For 10 crystals that contain aluminium, I calculated the formation energy and volume per atom with r2SCAN in VASP. The results are in the table below. The mean atomic mass is simply derived from the formula and is not a calculated result.

\begin{tabular}{lrrrr}
\hline
crystal & structure & formation energy (eV/atom) & volume per atom (Å³) & mean atomic mass (u) \\
\hline
NbAlO4 & P2/c & -3.1392 & 10.022 & 31 \\
AlGa3O6 & R-3 & -2.4091 & 9.406 & 33 \\
AlAgPt2F12 & P-1 & -2.0515 & 13.072 & 47 \\
Ti3Al2N5 & C2/m & -1.6809 & 9.066 & 27 \\
Al4P3N & Amm2 & -0.7420 & 17.537 & 27 \\
Al5As3P2 & I-4m2 & -0.6723 & 21.874 & 42 \\
Al2Ga2SbAs3 & P3m1 & -0.4388 & 24.299 & 67 \\
Al7InSb3As2P3 & Pm & -0.4351 & 24.856 & 57 \\
AlIn5As5N & Pm & -0.2631 & 24.773 & 82 \\
NaAlGa3 & P6/mmm & -0.0269 & 18.965 & 52 \\
\hline
\end{tabular}

The mean atomic mass and the volume per atom tend to rise together: crystals with a higher mean atomic mass mostly show a larger volume per atom. This does not hold for AlGa3O6 and Al4P3N. The mean atomic mass of AlGa3O6 is higher, at 33 u against 27 u, but its volume per atom is smaller, at 9.406 Å³ against 17.537 Å³. Of the crystals in the table, 4 contain arsenic. Their mean volume per atom is 23.950 Å³, while that of the others is 13.011 Å³.